Calculated ionisation energy, electron affinity and band gap of sheets that contain bromine

Calculated values of the ionisation energy, electron affinity and band gap are presented for 13 sheets that contain bromine. The calculations were carried out with GPAW 26.7.0 at the LDA level. The geometries used here were obtained from earlier relaxations with rev-vdW-DF2.

| crystal | form | ionisation energy (eV) | electron affinity (eV) | band gap (eV) |
|---|---|---|---|---|
| CrGaS2Br2 | single layer | 5.965 | 5.715 | 0.2 |
| CrSBr | single layer | 5.880 | 5.598 | 0.3 |
| GePbPBr | single layer | 5.466 | 4.785 | 0.7 |
| MoBr2O2 | single layer | 6.795 | 5.877 | 0.9 |
| MnZnBr4 | single layer | 6.033 | 4.901 | 1.1 |
| InBr | 3 layers | 4.755 | 3.545 | 1.2 |
| CrBr3 | 2 layers | 6.255 | 5.029 | 1.2 |
| GaSBr | single layer | 6.558 | 5.253 | 1.3 |
| SnPbBr4 | 2 layers | 6.706 | 4.670 | 2.0 |
| Al2InTlBr8 | 2 layers | 6.428 | 4.227 | 2.2 |
| PbBr2 | parallel, Br over a deeper Br | 6.799 | 4.387 | 2.4 |
| AlTlBr4 | single layer | 6.545 | 4.019 | 2.5 |
| CdPbBr4 | 2 layers | 6.841 | 4.115 | 2.7 |

The highest ionisation energy in the table belongs to CdPbBr4 (6.841 eV), and the lowest to InBr (4.755 eV). A larger band gap is, for the most part, accompanied by a higher ionisation energy. Al2InTlBr8 and MoBr2O2 run counter to this tendency. The band gap of Al2InTlBr8 (2.2 eV) exceeds that of MoBr2O2 (0.9 eV), whereas the ionisation energy of Al2InTlBr8 (6.428 eV) is lower than that of MoBr2O2 (6.795 eV).